What follows is a table of mean nearest-neighbour distances for 10 crystals that contain iron, computed with PET-OMat-S in UPET. The mean atomic mass is not a result of the calculations. It follows directly from the formula.

```
crystal,mean nearest-neighbour distance (Å),mean atomic mass (u)
ScFePd (Imma),2.649,69
DyFe2Si2 (I4/mmm),2.427,66
KNaFeF4 (I4mm),2.157,28
Fe2Ni3Ru (P4/mmm),2.524,65
FeSi (P6/mmm),2.393,42
Fe3Co8Pd (P2/m),2.476,62
Y2AlFeO6 (P4/mmm),2.016,36
Sr3Fe2O6 (I4/mmm),2.111,43
Fe3Ni2 (I4/mmm),2.455,57
Fe2Co3Pt3 (P-4m2),2.582,109
```

The mean nearest-neighbour distance and the mean atomic mass mostly move together in this table, with a larger mean nearest-neighbour distance usually meaning a higher mean atomic mass. The tendency does not hold for Fe3Co8Pd and DyFe2Si2. Although Fe3Co8Pd has a larger mean nearest-neighbour distance (2.476 Å against 2.427 Å), its mean atomic mass (62 u) is lower than that of DyFe2Si2 (66 u). The mean nearest-neighbour distance ranges from 2.016 Å for Y2AlFeO6 up to 2.649 Å for ScFePd.